The table below contains 10 point defects in crystals that contain nitrogen, together with their change in volume per atom, distance to the site's neighbours and density of states near the Fermi level as calculated in VASP 6.6.1 with PBEsol.

\begin{tabular}{lrrrrr}
\hline
crystal & crystal structure & defect & change in volume (\%) & mean distance to neighbours (Å) & DOS within 0.4 eV of the Fermi level (states/eV per atom) \\
\hline
ZrHfCN & P3m1 & Ti-doped, cell of 36 atoms & -0.872 & 2.24 & 0.3 \\
Ta2NbN3 & P-6 & 25\% Ti & -0.863 & 2.14 & 0.1 \\
Zr2AlN & P6\_3/mmc & 6.25\% Hf & -0.372 & 2.21 & 0.4 \\
MoN & P6\_3/mmc & H-doped, cell of 32 atoms & -0.304 & 2.15 & 0.4 \\
Hf2Nb2CN3 & Pm & 8.33\% O, −0.75\% biaxial strain in the (001) plane & 0.170 & 2.33 & 0.3 \\
ZrN & Cmcm & 25\% C, −1.5\% biaxial strain in the (11-20) plane & 1.201 & 2.27 & 0.3 \\
Ta3Nb5N8 & Pm & 20\% Pb & 5.889 & 2.43 & 0.3 \\
HfTiN2 & P4/mmm & 12.5\% P & 6.980 & 2.41 & 0.3 \\
Ti2NbCN2 & Imm2 & 25\% P & 10.118 & 2.40 & 0.4 \\
Hf3CN2 & P6\_322 & 25\% Se & 10.336 & 2.52 & 0.2 \\
\hline
\end{tabular}

The distance to the site's neighbours ranges from 2.14 Å for Ta2NbN3 with 25% Ti to 2.52 Å for Hf3CN2 with 25% Se. The table shows a tendency for the distance to the site's neighbours to be larger in crystals whose change in volume per atom is larger. The tendency does not hold for every pair. For H-doped MoN, the change in volume per atom is larger than for Ti-doped ZrHfCN (-0.304 % and -0.872 %), but the distance to the site's neighbours is smaller (2.15 Å and 2.24 Å).